## Calculated density of states near the Fermi level, outward shift of the neighbours and defect formation energy for point defects in crystals that contain arsenic

We calculated density of states near the Fermi level, outward shift of the neighbours and defect formation energy for 6 point defects in crystals that contain arsenic. All values come from r2SCAN calculations carried out in the unnamed plane-wave code.

| crystal | crystal structure | defect | DOS within 0.4 eV of the Fermi level (states/eV per atom) | mean outward shift of neighbours (Å) | defect formation energy (eV) |
|---|---|---|---|---|---|
| Y8SbAs3Te4 | R-3m | Te vacancy (site 1 of 2), cell of 31 atoms | 0.39 | −0.11 | 3.862 |
| CsCd4As3 | R-3m | Cd vacancy (4-fold site), cell of 31 atoms | 0.33 | 0.03 | 1.316 |
| AlAs | rock salt | As-on-Al antisite, cell of 54 atoms | 0.33 | 0.03 | 1.617 |
| ThSc3As4 | Pm-3m | Sc-on-Th antisite, cell of 32 atoms | 0.25 | −0.10 | −0.795 |
| Hg2AsI | R3m | Hg-on-I antisite, cell of 28 atoms | 0.20 | 0.03 | 2.172 |
| Al5GaAs3N3 | P3m1 | Al-on-As antisite (next to 1 Al and 3 Ga), cell of 48 atoms | 0.07 | 0.04 | 1.812 |

Among these crystals, the Te vacancy in Y8SbAs3Te4 has the highest density of states near the Fermi level, 0.39 states/eV per atom, and the Al-on-As antisite in Al5GaAs3N3 has the lowest, 0.07 states/eV per atom. In most pairs of crystals, the one with the higher density of states near the Fermi level has the smaller outward shift of the neighbours. A departure from this pattern is seen for the Cd vacancy in CsCd4As3 and the Sc-on-Th antisite in ThSc3As4. Their densities of states near the Fermi level are 0.33 states/eV per atom and 0.25 states/eV per atom, so the Cd vacancy in CsCd4As3 has the higher density of states near the Fermi level, but the outward shifts of the neighbours are 0.03 Å and −0.10 Å, so the outward shift of the neighbours of the Cd vacancy in CsCd4As3 is larger. Only neutral defects are considered, and their energies are defined for exchange of atoms with the pure elements.